We consider 9 lead-doped crystals that contain molybdenum. Their distance to the site's neighbours and density of states near the Fermi level were calculated with VASP 6.6.1 at the r2SCAN level and are listed below.

| crystal | crystal structure | defect | mean distance to neighbours (Å) | DOS within 0.4 eV of the Fermi level (states/eV per atom) |
|---|---|---|---|---|
| TiMoC2 | R-3m | Pb-doped, cell of 28 atoms | 2.32 | 0.320 |
| MoN | P6_3/mmc | Pb-doped, cell of 32 atoms | 2.40 | 0.440 |
| MoP | WC type | Pb-doped, cell of 36 atoms | 2.66 | 0.417 |
| TaNbMo2P4 | Amm2 | Pb-doped, cell of 24 atoms | 2.70 | 0.425 |
| WMoSi3Ge | P4mm | Pb-doped, cell of 24 atoms | 2.83 | 0.314 |
| Mo | bcc | Pb-doped, cell of 32 atoms | 2.84 | 0.571 |
| GaMo3 | Pm-3n | Pb-doped, cell of 32 atoms | 2.85 | 0.451 |
| Mo3Sn | Pm-3n | Pb-doped, cell of 32 atoms | 2.88 | 0.561 |
| Al5Mo | R-3c | Pb-doped, cell of 36 atoms | 2.88 | 0.272 |

In this table, the distance to the site's neighbours and the density of states near the Fermi level show no clear relation. The density of states near the Fermi level is highest for Pb-doped Mo, at 0.571 states/eV per atom, and lowest for Pb-doped Al5Mo, at 0.272 states/eV per atom. The distance to the site's neighbours of Pb-doped WMoSi3Ge, 2.83 Å, lies close to that of Pb-doped Mo, 2.84 Å. The density of states near the Fermi level, however, is 0.314 states/eV per atom for Pb-doped WMoSi3Ge and 0.571 states/eV per atom for Pb-doped Mo.